### Transverse speed of sound, elastic constant C44, longitudinal speed of sound and elastic constant C13 of crystals that contain tin, as calculated

Let's start with the table. It holds the transverse speed of sound, elastic constant C44, longitudinal speed of sound and elastic constant C13 of 8 crystals that contain tin, all computed with PBE in CP2K.

| crystal | structure | transverse speed of sound (km/s) | C44 (GPa) | longitudinal speed of sound (km/s) | C13 (GPa) |
|---|---|---|---|---|---|
| SnPb6Te7 | R-3 | 1.820 | 38.85 | 3.08 | 29 |
| SnPb4Te5 | I4/mmm | 1.840 | 15.20 | 3.11 | 5 |
| AgAuPd6Sn4 | P-3m1 | 1.426 | 17.41 | 3.68 | 83 |
| Sn2SeS | R-3m | 2.395 | 44.31 | 4.12 | 37 |
| GeSnSeS | P4/mmm | 2.555 | 22.45 | 4.40 | 13 |
| SiGe4Sn | P3m1 | 2.842 | 35.54 | 4.75 | 25 |
| GeSnO4 | I-4m2 | 3.181 | 53.37 | 6.16 | 102 |
| Ba2ZrSnO6 | P4/mmm | 3.765 | 89.88 | 6.35 | 74 |

As a rough pattern, crystals with a higher transverse speed of sound also tend to have a higher longitudinal speed of sound, though not every pair follows it. Not every pair fits. For SnPb6Te7 the transverse speed of sound is 1.820 km/s and for AgAuPd6Sn4 it is 1.426 km/s, so SnPb6Te7 is ahead there. Its longitudinal speed of sound, however, is lower: 3.08 km/s for SnPb6Te7, 3.68 km/s for AgAuPd6Sn4.

Calculations like these do not tell us whether all of these crystals can be made, and some exist only on paper.